### Sheets that contain silicon: calculated layer spacing and energy above the bulk

The table below lists the layer spacing and energy above the bulk of 9 sheets that contain silicon, which I calculated with r2SCAN+D3(BJ) in the unnamed code.

```
crystal,form,layer spacing (Å),energy above the bulk (J/m²)
SiS2,2 layers,5.8699,0.34
SiSeS,3 layers,6.0130,0.35
ScSiSe3,4 layers,6.6415,0.33
SiS,4 layers,6.7948,0.27
SiTe2,2 layers,6.8428,0.28
SiSbTe3,4 layers,7.1385,0.32
SiBiTe3,3 layers,7.2798,0.28
YSiTe3,2 layers,7.3155,0.27
Al2Si4O11,2 layers,9.2524,0.26
```

- Of all entries, Al2Si4O11 shows the largest layer spacing (9.2524 Å), while SiS2 shows the smallest layer spacing (5.8699 Å).
- Sorting the table by energy above the bulk puts most crystals in roughly the reverse order by layer spacing, so a higher energy above the bulk usually means a smaller layer spacing.
- One exception is SiSbTe3: its energy above the bulk is higher than that of SiS (0.32 J/m² against 0.27 J/m²), yet its layer spacing is larger (7.1385 Å against 6.7948 Å).